## Films that contain phosphorus: band gap, electron affinity and ionisation energy

The table lists the band gap, electron affinity and ionisation energy of 12 films that contain phosphorus. All values were calculated with PBE0@PBE in GPAW. Before these calculations, all structures had been relaxed with r2SCAN.

| crystal | crystal structure | film | band gap (eV) | electron affinity (eV) | ionisation energy (eV) |
|---|---|---|---|---|---|
| K4HgP2(11-20) | R-3m | 11.2 Å | 1.847 | 1.67 | 3.52 |
| Al3As2P(010) | Imm2 | 11.9 Å | 2.424 | 3.76 | 6.19 |
| Ga3As2P(100) | I-4m2 | 10.0 Å | 2.149 | 3.61 | 5.76 |
| Sr3P4(010) | Fdd2 | 8.6 Å | 2.359 | 1.51 | 3.87 |
| BaCd2P2(10-11) | P-3m1 | 6.9 Å | 2.329 | 1.97 | 4.30 |
| BPS4(100) | I-4 | 7.9 Å | 3.677 | 2.82 | 6.50 |
| Al2InP3(11-20) | P3m1 | 8.0 Å | 2.809 | 3.56 | 6.37 |
| Ag3PS4(100) | Pmn2_1 | 11.3 Å | 3.638 | 3.16 | 6.80 |
| Ba2TlPCl2(11-20) | P-6m2 | 6.6 Å | 1.495 | 1.92 | 3.41 |
| Mg4PBr5(10-10) | P-62m | 20.4 Å | 3.770 | 2.72 | 6.49 |
| HgP4(010) | P2_1/c | 7.8 Å | 1.677 | 3.90 | 5.58 |
| CaCd2P2(11-20) | P-3m1 | 8.6 Å | 1.981 | 3.04 | 5.02 |

A larger band gap usually means a higher ionisation energy in this table. The link is a tendency, not an exact one. An exception appears with Sr3P4(010) and HgP4(010). Of the two, Sr3P4(010) has the larger band gap: 2.359 eV versus 1.677 eV. Its ionisation energy, however, is lower: 3.87 eV versus 5.58 eV. The band gap is largest for Mg4PBr5(10-10) (3.770 eV). It is smallest for Ba2TlPCl2(11-20) (1.495 eV).